The table lists the minimum direct gap and surface energy relative to the bulk and H2 of 8 films that contain silicon, calculated with PBE in GPAW.

| crystal | crystal structure | film | minimum direct gap (eV) | surface energy against bulk and H2 (J/m²) |
|---|---|---|---|---|
| Si3Ge(010) | Imm2 | 19.3 Å, H-capped | 0.6 | 0.20 |
| Si2GeSn(11-20) | R3m | 8.2 Å, H-capped | 1.1 | 0.12 |
| Si2Sn(010) | Imm2 | 18.6 Å, H-capped | 0.5 | 0.29 |
| Si3Sn(10-10) | P-3m1 | 14.0 Å, H-capped | 0.3 | 0.07 |
| SiGe(100) | Pmna | 7.9 Å, H-capped | 1.2 | 0.22 |
| Si3Ge2(100) | C2/m | 5.7 Å, H-capped | 1.6 | 0.29 |
| SiC(110) | zinc blende | 7.7 Å, H-capped | 2.2 | -0.09 |
| Si3GeSn2(010) | Cm | 8.2 Å, H-capped | 0.9 | 0.16 |

In these results, minimum direct gap and surface energy relative to the bulk and H2 did not appear to be related in any clear way. The largest minimum direct gap was found for SiC(110), at 2.2 eV. The smallest minimum direct gap belonged to Si3Sn(10-10), at 0.3 eV.